Calculated net spin moment per atom and degree of spin polarisation near the Fermi level for crystals of space group P4/mmm that contain oxygen

The net spin moment per atom and degree of spin polarisation near the Fermi level of 6 crystals of space group P4/mmm that contain oxygen, calculated at the LDA level with VASP 6.6.1, are listed in the table. The crystal structures were not relaxed in these calculations but taken from a prior relaxation with r2SCAN.

```json
[
  {"crystal": "BaYFe2O5", "net moment per atom (μB)": 0.79, "degree of spin polarisation (%)": 39.5},
  {"crystal": "SrTiRu2O6", "net moment per atom (μB)": 0.09, "degree of spin polarisation (%)": 5.5},
  {"crystal": "Ba2NbRuO6", "net moment per atom (μB)": 0.07, "degree of spin polarisation (%)": 4.7},
  {"crystal": "SrYFe2O5", "net moment per atom (μB)": 0.73, "degree of spin polarisation (%)": 32.5},
  {"crystal": "SrTiBi2O6", "net moment per atom (μB)": 0.19, "degree of spin polarisation (%)": 82.1},
  {"crystal": "BaSrRu2O6", "net moment per atom (μB)": 0.29, "degree of spin polarisation (%)": 9.7}
]
```

The upper end of the degree of spin polarisation near the Fermi level range is occupied by SrTiBi2O6 (82.1 %) and the lower end by Ba2NbRuO6 (4.7 %). A broad positive correlation between degree of spin polarisation near the Fermi level and net spin moment per atom is observed, with a higher degree of spin polarisation near the Fermi level mostly going together with a larger net spin moment per atom. An exception is provided by SrTiBi2O6 and SrYFe2O5: SrTiBi2O6 has the higher degree of spin polarisation near the Fermi level (82.1 % against 32.5 %), yet its net spin moment per atom is smaller (0.19 μB against 0.73 μB). Averaged over the 3 crystals that contain ruthenium, the degree of spin polarisation near the Fermi level amounts to 6.6 %. The average over the rest of the table is 51.4 %.